Results for point defects in crystals that contain oxygen: maximum atomic spin moment and gap between filled and empty levels

Listed below are the maximum atomic spin moment and gap between filled and empty levels of 14 point defects in crystals that contain oxygen, as calculated with DD-r2SCANH using the unnamed plane-wave code. Prior to these calculations, all structures had been relaxed with HSE06.

```
crystal,crystal structure,defect,max. spin moment of an atom (μB),gap between filled and empty levels (eV)
Y2Si2O7,C2/m,"Fe-doped, cell of 33 atoms",3.48,3.7
Ga2O3,C2/m,"Ni-doped, cell of 30 atoms",2.16,4.4
LiO,P6_3/mmc,"Co-doped, cell of 72 atoms",1.94,4.5
GeO2,P3_121,"Li-doped, cell of 27 atoms",0.83,4.0
LaVO4,P2_1/c,"Hf-doped, cell of 24 atoms",0.81,3.5
NbGaO4,C2/m,16.7% Zn,0.80,3.1
YTaO4,C2/c,"Mo-doped, cell of 24 atoms",0.56,3.0
MoBi6O12,R-3,"Ge-doped, cell of 57 atoms",0.51,2.2
Sr2SnO4,Cmce,"P-doped, cell of 28 atoms",0.50,2.5
HfNb3O6,R-3,"Br-doped, cell of 40 atoms",0.39,1.4
LuVO4,I4_1/amd,4.17% P,0.39,2.5
ZnGa2O4,spinel,"Se-doped, cell of 28 atoms",0.38,3.3
AlAgO2,Pna2_1,"P-doped, cell of 32 atoms",0.32,1.9
Al2O3,Pbcn,"Sn-doped, cell of 40 atoms",0.24,2.7
```

In general, a larger gap between filled and empty levels is accompanied by a larger maximum atomic spin moment. An exception to this trend is Se-doped ZnGa2O4: its gap between filled and empty levels is larger than that of Ge-doped MoBi6O12 (3.3 eV vs 2.2 eV), yet its maximum atomic spin moment is smaller (0.38 μB vs 0.51 μB). Another deviation is observed for Sn-doped Al2O3 and Br-doped HfNb3O6. The larger gap between filled and empty levels is obtained for Sn-doped Al2O3 (2.7 eV, against 1.4 eV for Br-doped HfNb3O6), but the maximum atomic spin moment of Sn-doped Al2O3, 0.24 μB, is smaller than the value of 0.39 μB obtained for Br-doped HfNb3O6. The largest gap between filled and empty levels in the table is found for Co-doped LiO, at 4.5 eV, and the smallest for Br-doped HfNb3O6, at 1.4 eV.